## Calculated transverse speed of sound, bulk modulus and formation energy for crystals of space group Cm

For this part of the report we calculated the transverse speed of sound, bulk modulus and formation energy of 15 crystals of space group Cm using PET-MAD-S 1.6 in UPET, and the results are collected in the table.

```
crystal         transverse speed of sound (km/s)  bulk modulus (GPa)  formation energy (eV/atom)
Hg4Te2SeS                                   1.26                  43                      -0.200
Zn3Cd5Te8                                   1.69                  41                      -0.576
Cd2Cu4Si2TeSe7                              1.87                  56                      -0.337
Zn4Te2SeS                                   2.25                  55                      -0.718
Cu2GeS3                                     2.36                  73                      -0.342
Y2GaIn3N6                                   2.69                 129                      -0.670
HfMoAs4                                     2.76                 106                      -0.497
W4MoN5                                      2.94                 333                      -0.243
Al6Sb3As2P                                  2.95                  60                      -0.404
Al4Sb2AsP                                   3.05                  61                      -0.423
Al5InAs3P3                                  3.38                  70                      -0.607
Al7Ga2As6P3                                 3.40                  71                      -0.605
Al6SbAs3P2                                  3.40                  68                      -0.557
Si11Pb                                      3.82                  78                       0.118
HfSi4C5                                     4.79                 201                      -0.245
```

The formation energy ranges from -0.718 eV/atom for Zn4Te2SeS up to 0.118 eV/atom for Si11Pb. We looked for a link between the formation energy and the bulk modulus, but in this table there is no clear one. W4MoN5 and HfSi4C5 have nearly the same formation energy (-0.243 eV/atom and -0.245 eV/atom), but their bulk moduli are clearly different (333 GPa and 201 GPa).